**Lattice parameter a and Poisson's ratio of crystals with the Heusler structure**

We calculate the lattice parameter a and Poisson's ratio of 12 crystals with the Heusler structure with MACE-MPA-0, running MACE, and collect the results in this table.

```
crystal   a (Å)  Poisson's ratio
LiGa2Ag  6.4595            0.420
ZnCo2As  5.7944            0.415
NbAl2Ni  6.0850            0.381
MnGaNi2  5.8188            0.372
Mg2CdAu  6.7486            0.368
TmInAg2  6.9487            0.340
MgInNi2  6.1926            0.323
Li2LaGa  6.8714            0.277
Li2MgPb  6.8614            0.265
Li2TmIn  6.8069            0.249
Li2LaAl  6.9550            0.235
Li2LaIn  7.0780            0.213
```

The table's highest Poisson's ratio belongs to LiGa2Ag (0.420), its lowest to Li2LaIn (0.213). A higher Poisson's ratio generally goes with a smaller lattice parameter a in this table.

The tendency does not hold for LiGa2Ag and MnGaNi2. Although LiGa2Ag has a higher Poisson's ratio (0.420, against 0.372 for MnGaNi2), its lattice parameter a of 6.4595 Å is larger than the 5.8188 Å of MnGaNi2. Averaged over the 3 crystals that contain lanthanum, the Poisson's ratio comes to 0.242. The other crystals give a mean of 0.348.